### The volume per atom and Young's modulus of crystals of three elements

The table below lists the volume per atom and Young's modulus of 12 crystals of three elements, all calculated with PET-MAD-S 1.6 in UPET.

| crystal | structure | volume per atom (Å³) | Young's modulus (GPa) |
|---|---|---|---|
| Sc3Al2N5 | C2/m | 10.2 | 408 |
| Ta3VC2 | P3m1 | 13.1 | 296 |
| Nb6CN5 | P2/m | 11.0 | 256 |
| Hf3AlC | Cmcm | 17.2 | 213 |
| Mo2SiC | R-3m | 12.7 | 193 |
| W2MoS9 | Cmmm | 27.3 | 98 |
| Ge4SnC | P3m1 | 21.0 | 87 |
| K2MgF4 | I4/mmm | 14.7 | 78 |
| AlIn4As5 | R3m | 27.3 | 70 |
| AlIn2Sb3 | P-3m1 | 26.5 | 64 |
| Y3BiCl12 | Im-3m | 37.4 | 38 |
| LiInSe2 | P3m1 | 26.3 | 35 |

Look down the table and a trend appears: crystals whose volume per atom is larger usually have a Young's modulus that is lower. The trend does not hold for W2MoS9 and LiInSe2. With 27.3 Å³ against 26.3 Å³, W2MoS9 is the one whose volume per atom is larger, but its Young's modulus is higher (98 GPa against 35 GPa). Among the 3 crystals that contain indium, the mean Young's modulus is 56 GPa. The remaining crystals average 185 GPa. Sc3Al2N5 has the highest Young's modulus in the table, at 408 GPa, and LiInSe2 the lowest, at 35 GPa.